Computed values: lattice parameter b and effective electron mass of crystals of space group P2/m

Quantum ESPRESSO 7.5 was used with rev-vdW-DF2 to calculate the lattice parameter b and effective electron mass of 6 crystals of space group P2/m. The table gives the results.

\begin{tabular}{lrr}
\hline
crystal & b (Å) & electron mass (mₑ) \\
\hline
PtSnSe2S2 & 3.73 & 0.71 \\
CdPbCl4 & 4.03 & 0.71 \\
CdPbBr4 & 4.16 & 0.65 \\
SnPbCl4 & 4.30 & 0.53 \\
SnPbBr4 & 4.37 & 0.39 \\
SnPbI4 & 4.54 & 0.31 \\
\hline
\end{tabular}

In most pairs of crystals, the one with the larger effective electron mass has the smaller lattice parameter b.